Calculations with PBE, performed in FLEUR, provide the maximum atomic spin moments of 6 crystals that contain terbium, which are shown in the table. The mean atomic mass needs no calculation, since it is determined by the formula of each crystal.

| crystal | max. spin moment of an atom (μB) | mean atomic mass (u) |
|---|---|---|
| TbO2 (fluorite) | 6.279 | 63.6 |
| TbN (rock salt) | 6.018 | 86.5 |
| TbTe (WC type) | 5.944 | 143.3 |
| TbP (rock salt) | 5.939 | 95.0 |
| TbNiSb (half-Heusler) | 5.899 | 113.1 |
| Tb3Al (Cu3Au type) | 5.893 | 125.9 |

Crystals with a higher mean atomic mass tend to have a smaller maximum atomic spin moment, although the relation is not strict. A case that does not fit is that of TbTe and TbNiSb. The mean atomic mass is 143.3 u for TbTe and 113.1 u for TbNiSb, and the maximum atomic spin moment is 5.944 μB and 5.899 μB, so the crystal with the higher mean atomic mass here has the larger maximum atomic spin moment. Among the crystals in the table, TbO2 has the largest maximum atomic spin moment, at 6.279 μB, and Tb3Al the smallest, at 5.893 μB.